**Density of states near the Fermi level, work function and maximum atomic spin moment of films with (001) faces**

I run r2SCAN calculations in VASP for 11 films with (001) faces, and the table shows the resulting density of states near the Fermi level, work function and maximum atomic spin moment. These values use structures that I first relax with PBEsol.

| crystal | crystal structure | film | DOS within 0.2 eV of the Fermi level (states/eV per atom) | work function (eV) | max. spin moment of an atom (μB) |
|---|---|---|---|---|---|
| Ti2CrN3(001) | Immm | 8.8 Å | 0.327 | 3.247 | 2.5 |
| MnSi(001) | P2_13 | 4.5 Å | 0.437 | 4.389 | 3.2 |
| Co4Ni(001) | Immm | 18.3 Å | 0.888 | 4.412 | 2.0 |
| FeGe(001) | P2_13 | 4.6 Å | 0.649 | 4.590 | 2.6 |
| MnAu2(001) | I4/mmm | 13.0 Å | 0.381 | 4.691 | 4.2 |
| Fe2CoPt(001) | Cmcm | 4.1 Å | 0.470 | 4.814 | 3.3 |
| Fe2CoNi(001) | Cmcm | 6.1 Å | 0.540 | 4.845 | 3.1 |
| MnFe2(001) | Fmmm | 6.0 Å | 1.019 | 4.904 | 2.6 |
| Cr3Se4(001) | C2/m | 11.2 Å | 0.253 | 4.988 | 3.7 |
| NiPd3(001) | C2/c | 8.8 Å | 0.928 | 4.990 | 1.2 |
| CoPt(001) | P2/m | 19.4 Å | 0.863 | 5.275 | 2.1 |

Crystals with a higher density of states near the Fermi level mostly have a smaller maximum atomic spin moment, though not without exception. Fe2CoPt(001) and Ti2CrN3(001) go against this: Fe2CoPt(001) has the higher density of states near the Fermi level (0.470 states/eV per atom against 0.327 states/eV per atom), yet its maximum atomic spin moment is larger, 3.3 μB against 2.5 μB. Cr3Se4(001) has the lowest density of states near the Fermi level, 0.253 states/eV per atom, and MnFe2(001) the highest, 1.019 states/eV per atom. Of the crystals in the table, 3 contain nickel. Their mean density of states near the Fermi level is 0.785 states/eV per atom, against 0.550 states/eV per atom for the others.